## Calculated effective electron mass and mean nearest-neighbour distance for crystals that contain caesium

The following table gives effective electron mass and mean nearest-neighbour distance for 13 crystals that contain caesium, as calculated by VASP 6.6.1 at the r2SCAN level.

| crystal | structure | electron mass (mₑ) | mean nearest-neighbour distance (Å) |
|---|---|---|---|
| CsMo2BiO8 | P-3m1 | 1.56 | 1.9314 |
| CsRb3Na2O6 | Pmm2 | 1.64 | 2.0869 |
| CsCaH3 | cubic perovskite | 0.47 | 2.4947 |
| CsRbPt3S4 | Cmcm | 1.01 | 2.6477 |
| CsRb3Li2In2Cl12 | R3m | 0.79 | 2.7388 |
| Cs2Ag4BrCl5 | Amm2 | 0.45 | 2.7508 |
| CsAu3Te2 | P-3m1 | 0.31 | 2.8417 |
| CsKSn2P2 | P3m1 | 0.15 | 2.8828 |
| Cs4Sn3PbBr12 | Im-3m | 0.16 | 3.1575 |
| CsPbIBr2 | Pmn2_1 | 0.70 | 3.1833 |
| CsMgBi | P4/nmm | 0.12 | 3.3032 |
| CsPbI3 | Pnma | 0.54 | 3.3369 |
| CsRb3Au4 | Im-3m | 0.26 | 3.5949 |

Crystals with a larger effective electron mass tend to have a smaller mean nearest-neighbour distance. CsPbI3 and CsKSn2P2 do not follow this tendency. The effective electron mass of CsPbI3 is larger (0.54 mₑ vs. 0.15 mₑ), yet its mean nearest-neighbour distance is larger than that of CsKSn2P2 (3.3369 Å vs. 2.8828 Å). Among the crystals listed, mean nearest-neighbour distance is largest for CsRb3Au4 and smallest for CsMo2BiO8, with 3.5949 Å and 1.9314 Å respectively.